For 11 crystals of space group P4/mmm we list here the longitudinal speed of sound, maximum zone-centre phonon frequency without LO shift and Poisson's ratio, which were obtained from calculations with PET-OMAD-S, carried out in UPET 0.3.1.

| crystal | longitudinal speed of sound (km/s) | max. phonon at Γ, no LO shift (cm⁻¹) | Poisson's ratio |
|---|---|---|---|
| Re3MoO12 | 7.88 | 944.11 | 0.27 |
| TiMoCN | 7.86 | 619.23 | 0.28 |
| Nb4CN3 | 7.80 | 643.46 | 0.29 |
| Ba2VInO6 | 6.07 | 735.47 | 0.26 |
| TiNbRu6 | 6.05 | 246.14 | 0.32 |
| Sc2GaAg | 4.69 | 230.57 | 0.32 |
| HfWSi2 | 4.35 | 324.78 | 0.42 |
| ZnHgS2 | 4.12 | 299.99 | 0.33 |
| Ti2TaBi | 3.91 | 218.53 | 0.34 |
| Cs2AuPCl6 | 3.31 | 280.40 | 0.30 |
| InAu2Bi3 | 2.46 | 95.46 | 0.44 |

The longitudinal speed of sound broadly follows the maximum zone-centre phonon frequency without LO shift, so that crystals whose maximum zone-centre phonon frequency without LO shift is higher tend to have a longitudinal speed of sound that is higher too. The tendency does not hold everywhere. Compared with TiMoCN, Ba2VInO6 has the higher maximum zone-centre phonon frequency without LO shift (735.47 cm⁻¹ against 619.23 cm⁻¹) but a longitudinal speed of sound that is lower, 6.07 km/s against 7.86 km/s. HfWSi2 and TiNbRu6 form another such case. The maximum zone-centre phonon frequency without LO shift of HfWSi2 (324.78 cm⁻¹) is higher than that of TiNbRu6 (246.14 cm⁻¹), and still the longitudinal speed of sound of HfWSi2 is lower, at 4.35 km/s compared with 6.05 km/s.